## Calculated distance to the site's neighbours and density of states near the Fermi level for point defects in crystals that contain tungsten

For 7 point defects in crystals that contain tungsten, distance to the site's neighbours and density of states near the Fermi level were computed using r2SCAN in the unnamed code, and the results are collected below.

| crystal | crystal structure | defect | mean distance to neighbours (Å) | DOS within 0.4 eV of the Fermi level (states/eV per atom) |
|---|---|---|---|---|
| WMo | CsCl type | 12.5% Pb | 2.8347 | 0.5 |
| Ta2NbW5 | P2/m | 12.5% Hf | 2.8262 | 0.6 |
| WSi2 | I4/mmm | Sn-doped, cell of 48 atoms | 2.7504 | 0.3 |
| W | bcc | Re-doped, cell of 32 atoms | 2.7377 | 0.5 |
| WMoSi2Ge2 | Amm2 | Zr-doped, cell of 36 atoms | 2.7205 | 0.2 |
| W2N3 | – | O-doped, sheet, cell of 35 atoms | 2.0627 | 0.3 |
| WP2 | Cmc2_1 | 6.25% C | 1.8715 | 0.2 |

The distance to the site's neighbours ranges from 1.8715 Å for WP2 with 6.25% C to 2.8347 Å for WMo with 12.5% Pb. Sorting by distance to the site's neighbours puts the crystals roughly, but not strictly, in order of rising density of states near the Fermi level. Compare WMo with 12.5% Pb with Ta2NbW5 with 12.5% Hf. The distance to the site's neighbours of WMo with 12.5% Pb is 2.8347 Å, that of Ta2NbW5 with 12.5% Hf 2.8262 Å, and yet the density of states near the Fermi level of WMo with 12.5% Pb (0.5 states/eV per atom) is lower than that of Ta2NbW5 with 12.5% Hf (0.6 states/eV per atom).